**Layer spacing, density of states near the Fermi level and mean nearest-neighbour distance across sheets that contain selenium**

These are calculated values, not measured ones: layer spacing, density of states near the Fermi level and mean nearest-neighbour distance for 16 sheets that contain selenium, computed with r2SCAN+D3(BJ) using VASP 6.6.1.

```json
[
  {"crystal": "NbRhTe2Se2", "form": "2 layers", "layer spacing (Å)": 6.50, "DOS within 0.2 eV of the Fermi level (states/eV per atom)": 0.123, "mean nearest-neighbour distance (Å)": 2.577},
  {"crystal": "ZrSnSe4", "form": "2 layers", "layer spacing (Å)": 6.22, "DOS within 0.2 eV of the Fermi level (states/eV per atom)": 0.165, "mean nearest-neighbour distance (Å)": 2.686},
  {"crystal": "Zn3SiSe", "form": "2 layers", "layer spacing (Å)": 7.00, "DOS within 0.2 eV of the Fermi level (states/eV per atom)": 0.184, "mean nearest-neighbour distance (Å)": 2.435},
  {"crystal": "HfSnSe4", "form": "3 layers", "layer spacing (Å)": 6.25, "DOS within 0.2 eV of the Fermi level (states/eV per atom)": 0.187, "mean nearest-neighbour distance (Å)": 2.676},
  {"crystal": "NbBSe", "form": "2 layers", "layer spacing (Å)": 9.89, "DOS within 0.2 eV of the Fermi level (states/eV per atom)": 0.216, "mean nearest-neighbour distance (Å)": 2.295},
  {"crystal": "TiSe2", "form": "5 layers", "layer spacing (Å)": 6.06, "DOS within 0.2 eV of the Fermi level (states/eV per atom)": 0.222, "mean nearest-neighbour distance (Å)": 2.547},
  {"crystal": "HfTaSe2S2", "form": "2 layers", "layer spacing (Å)": 6.11, "DOS within 0.2 eV of the Fermi level (states/eV per atom)": 0.356, "mean nearest-neighbour distance (Å)": 2.524},
  {"crystal": "TaSnSeS3", "form": "2 layers", "layer spacing (Å)": 5.92, "DOS within 0.2 eV of the Fermi level (states/eV per atom)": 0.387, "mean nearest-neighbour distance (Å)": 2.488},
  {"crystal": "NbWSe4", "form": "2 layers", "layer spacing (Å)": 6.46, "DOS within 0.2 eV of the Fermi level (states/eV per atom)": 0.470, "mean nearest-neighbour distance (Å)": 2.543},
  {"crystal": "TaMoSe2S2", "form": "3 layers", "layer spacing (Å)": 6.29, "DOS within 0.2 eV of the Fermi level (states/eV per atom)": 0.475, "mean nearest-neighbour distance (Å)": 2.466},
  {"crystal": "NbMoSe4", "form": "2 layers", "layer spacing (Å)": 6.36, "DOS within 0.2 eV of the Fermi level (states/eV per atom)": 0.550, "mean nearest-neighbour distance (Å)": 2.547},
  {"crystal": "TaSe2", "form": "2 layers", "layer spacing (Å)": 6.32, "DOS within 0.2 eV of the Fermi level (states/eV per atom)": 0.643, "mean nearest-neighbour distance (Å)": 2.593},
  {"crystal": "CuSe", "form": "3 layers", "layer spacing (Å)": 5.40, "DOS within 0.2 eV of the Fermi level (states/eV per atom)": 0.707, "mean nearest-neighbour distance (Å)": 2.410},
  {"crystal": "VSe2", "form": "5 layers", "layer spacing (Å)": 6.19, "DOS within 0.2 eV of the Fermi level (states/eV per atom)": 0.776, "mean nearest-neighbour distance (Å)": 2.468},
  {"crystal": "NbSe2", "form": "2 layers", "layer spacing (Å)": 6.32, "DOS within 0.2 eV of the Fermi level (states/eV per atom)": 0.897, "mean nearest-neighbour distance (Å)": 2.597},
  {"crystal": "NbTeSe", "form": "turned 180°, Se over Nb", "layer spacing (Å)": 6.76, "DOS within 0.2 eV of the Fermi level (states/eV per atom)": 0.988, "mean nearest-neighbour distance (Å)": 2.665}
]
```

There is no clear trend between the layer spacing and the density of states near the Fermi level here. NbRhTe2Se2 sits at the low end with a density of states near the Fermi level of 0.123 states/eV per atom, and NbTeSe at the high end with 0.988 states/eV per atom.